## Mean nearest-neighbour distance, density and band gap of crystals of space group Cm that contain tellurium from calculation

The following table gives the mean nearest-neighbour distance, density and band gap for 15 crystals of space group Cm that contain tellurium. These values come from vdW-DF-cx calculations carried out in SIESTA. No calculation enters the mean atomic mass, which is fixed by the chemical formula.

```
crystal	mean nearest-neighbour distance (Å)	mean atomic mass (u)	density (g/cm³)	band gap (eV)
Pt3TeSe4S	2.5118	118	9.3	0.00
TaW3TeS7	2.4496	90	7.9	0.00
Hf3TeSe4S	2.6313	112	7.4	0.24
InSbTe3	2.9964	124	6.5	0.00
InSb3Te4Se2	2.9167	115	6.2	0.00
GeSnTe2	2.9477	112	6.2	0.40
GaSb3Te4Se2	2.8446	110	6.1	0.00
TaMo3TeS7	2.4463	68	6.0	0.00
Sn3TeSe4S	2.7246	92	5.7	0.15
Cd4TeSe3	2.6598	102	5.7	0.47
TaNb3TeS7	2.4913	68	5.6	0.00
Cd3TeSeS	2.6089	96	5.4	0.52
Mg2ZnHgTe4	2.7455	103	5.2	1.10
In4TeSeS2	2.6156	91	5.1	0.46
Zn3TeSeS	2.4255	72	5.0	1.11
```

A larger band gap is, in most cases, accompanied by a lower density. The trend does not hold for GeSnTe2 and TaNb3TeS7. Although the band gap of GeSnTe2 is larger (0.40 eV compared with 0.00 eV), its density is higher, at 6.2 g/cm³ against 5.6 g/cm³. Averaged over the 3 crystals that contain tantalum, the band gap is 0.00 eV, against 0.37 eV for the other crystals.